Calculated Young's modulus and Debye temperature of crystals that contain yttrium

Listed below are 8 crystals that contain yttrium together with their Young's modulus and Debye temperature. These values were obtained from PET-OMat-S calculations in UPET.

| crystal | structure | Young's modulus (GPa) | elastic Debye temperature (K) |
|---|---|---|---|
| YSb | zinc blende | 7.04 | 74.24 |
| YAl2SiGe | P3m1 | 101.99 | 387.49 |
| YGaIn2O6 | P-6m2 | 125.19 | 392.32 |
| Y2PN | P4/mmm | 177.44 | 476.45 |
| YZnSiN3 | Cc | 179.25 | 534.29 |
| YFe2ReSi2 | Cmmm | 209.72 | 427.13 |
| YSc2InN4 | Cm | 254.39 | 598.74 |
| Y2Sc3InN6 | C2/m | 280.23 | 640.65 |

At 280.23 GPa, the Young's modulus of Y2Sc3InN6 is the highest in this set. That of YSb, at 7.04 GPa, is the lowest. As a rule, though not without exceptions, the crystals with the higher Young's modulus are also those with the higher Debye temperature. The tendency is not followed by YFe2ReSi2 and Y2PN. Here YFe2ReSi2 has the higher Young's modulus, 209.72 GPa compared with 177.44 GPa, while its Debye temperature of 427.13 K is lower than the value of 476.45 K for Y2PN.